Unnamed-code calculations at the r2SCAN level were carried out for 6 crystals of space group Pmm2, and the resulting volume per atom and Debye temperature are tabulated below.

| crystal | volume per atom (Å³) | elastic Debye temperature (K) |
|---|---|---|
| VWC2 | 9.84 | 654 |
| Si7Ge | 20.44 | 598 |
| GaIn5N6 | 14.84 | 407 |
| AlCuRu2 | 13.26 | 406 |
| Al5InAs6 | 23.70 | 369 |
| In6Sb3AsP2 | 30.71 | 232 |

The largest volume per atom in the table is found for In6Sb3AsP2 (30.71 Å³), the smallest for VWC2 (9.84 Å³). Where the Debye temperature is higher, the volume per atom is, as a rule, smaller.

Against this trend, the volume per atom of Si7Ge (20.44 Å³) is larger than that of AlCuRu2 (13.26 Å³), even though the Debye temperature of Si7Ge (598 K) is higher than that of AlCuRu2 (406 K). Averaged over the 3 crystals that contain indium, the volume per atom is 23.08 Å³. For the other crystals the average is 14.51 Å³.